I calculated the change in volume per atom, distance to the site's neighbours and maximum gap near the Fermi level of 9 point defects in crystals that contain sulfur with PBE+D3(BJ), using CP2K, and the values are collected in the table below.

```
crystal,crystal structure,defect,change in volume (%),mean distance to neighbours (Å),max. gap near the Fermi level (eV)
Zn4Se3S,Cm,16.7% As,-0.2,2.418,1.09
In2SeS,P-6m2,6.25% Cd,-0.1,2.622,0.42
CaLi2GeSO3,Cm,"Ga-doped, cell of 32 atoms",-0.2,1.868,3.47
BiSb3Te5S,R3m,"Se-doped, cell of 40 atoms",-0.7,2.850,0.24
Zn5CdS6,R3m,5% Al,0.7,2.294,1.64
Cu10Hg2Sb4S13,I-42m,"Ca-doped, cell of 29 atoms",2.1,2.723,0.29
Sn3SeS5,P3m1,"Br-doped, cell of 36 atoms",1.4,2.889,0.57
Mg2SO,P4/mmm,"Cl-doped, +0.5% biaxial strain in the (001) plane, cell of 32 atoms",1.3,2.470,2.81
SnS2,CdI2 type,"25% Al, −2.4% biaxial strain in the (0001) plane",-6.6,2.434,0.72
```

Ga-doped CaLi2GeSO3 comes out on top in maximum gap near the Fermi level at 3.47 eV, while Se-doped BiSb3Te5S sits at the bottom with 0.24 eV. I see a general trend: a larger maximum gap near the Fermi level usually comes with a smaller distance to the site's neighbours.

I'd point out Br-doped Sn3SeS5 and Ca-doped Cu10Hg2Sb4S13 as a counterexample. Br-doped Sn3SeS5 has a maximum gap near the Fermi level of 0.57 eV and Ca-doped Cu10Hg2Sb4S13 one of 0.29 eV, while their distances to the site's neighbours are 2.889 Å and 2.723 Å, so the distance to the site's neighbours of Br-doped Sn3SeS5 is larger. I see this again for Cl-doped Mg2SO against Zn4Se3S with 16.7% As. The values of 2.81 eV and 1.09 eV make Cl-doped Mg2SO the one with the larger maximum gap near the Fermi level, whereas its distance to the site's neighbours, at 2.470 Å, is larger than the value for Zn4Se3S with 16.7% As, 2.418 Å.